The maximum atomic spin moment and gap between filled and empty levels of point defects in crystals that contain silicon

We calculated the maximum atomic spin moment and gap between filled and empty levels of 11 point defects in crystals that contain silicon with LAK in VASP 6.6.1, and the results are listed below. The crystal structures had been relaxed beforehand with r2SCAN.

\begin{tabular}{lrrrr}
\hline
crystal & crystal structure & defect & max. spin moment of an atom (μB) & gap between filled and empty levels (eV) \\
\hline
Si3Ge3N8 & Cc & Si vacancy (site 1 of 3), cell of 27 atoms & 0.74 & 0.0 \\
Si2N2O & Cmc2\_1 & Si vacancy, cell of 29 atoms & 0.65 & 1.1 \\
Si2SnN4 & Cc & Sn vacancy, cell of 27 atoms & 0.62 & 1.0 \\
SiGeO4 & P-42\_1m & Si vacancy, cell of 23 atoms & 0.59 & 0.0 \\
MgSiN2 & Pna2\_1 & Mg vacancy, cell of 31 atoms & 0.50 & 0.2 \\
SiGe2Sn3N8 & Imm2 & Sn vacancy (4-fold site), cell of 27 atoms & 0.41 & 0.0 \\
SiC & R3m & Si vacancy (site 2 of 5), cell of 69 atoms & 0.38 & 0.0 \\
Si2GeN4 & P1 & N vacancy (site 6 of 16), cell of 27 atoms & 0.25 & 0.8 \\
Mg4Si2GeSnN8 & P1 & Sb-doped, cell of 32 atoms & 0.25 & 0.4 \\
SiO2 & I-42d & H-doped, cell of 24 atoms & 0.21 & 1.9 \\
Hf3Si3N8 & C2 & Ga-doped, cell of 28 atoms & 0.21 & 0.0 \\
\hline
\end{tabular}

If we split the table, the 3 crystals that contain oxygen come to a mean gap between filled and empty levels of 1.0 eV, against 0.3 eV for all others. For these crystals, the maximum atomic spin moment and the gap between filled and empty levels appear to vary independently of each other.